## Calculated mean nearest-neighbour distance and longitudinal speed of sound for crystals of space group Pm-3m

This table contains calculated values of mean nearest-neighbour distance and longitudinal speed of sound for 11 crystals of space group Pm-3m. The calculations used PET-OMAD-S and were carried out in UPET 0.3.1.

\begin{tabular}{lrr}
\hline
crystal & mean nearest-neighbour distance (Å) & longitudinal speed of sound (km/s) \\
\hline
YTi3N4 & 2.1937 & 9.074 \\
Sc4SeN3 & 2.3732 & 8.305 \\
Sr3CaO4 & 2.5233 & 6.085 \\
TaO & 2.0935 & 5.915 \\
Y4AsP3 & 2.8211 & 5.459 \\
La4PS3 & 2.9285 & 4.901 \\
Mg8Ge3Pb & 2.7911 & 4.841 \\
Ca3PbSe4 & 2.9710 & 4.220 \\
Sn4Sb3As & 3.0006 & 3.645 \\
ScPb3Se4 & 2.9782 & 3.330 \\
RbAg3Br4 & 2.9889 & 2.889 \\
\hline
\end{tabular}

A higher longitudinal speed of sound is mostly accompanied by a smaller mean nearest-neighbour distance. Sc4SeN3 and TaO deviate from this tendency. Sc4SeN3 has the higher longitudinal speed of sound of the two (8.305 km/s against 5.915 km/s), yet its mean nearest-neighbour distance is larger than that of TaO (2.3732 Å against 2.0935 Å). The largest value of mean nearest-neighbour distance is found for Sn4Sb3As, the smallest for TaO. The two values are 3.0006 Å and 2.0935 Å.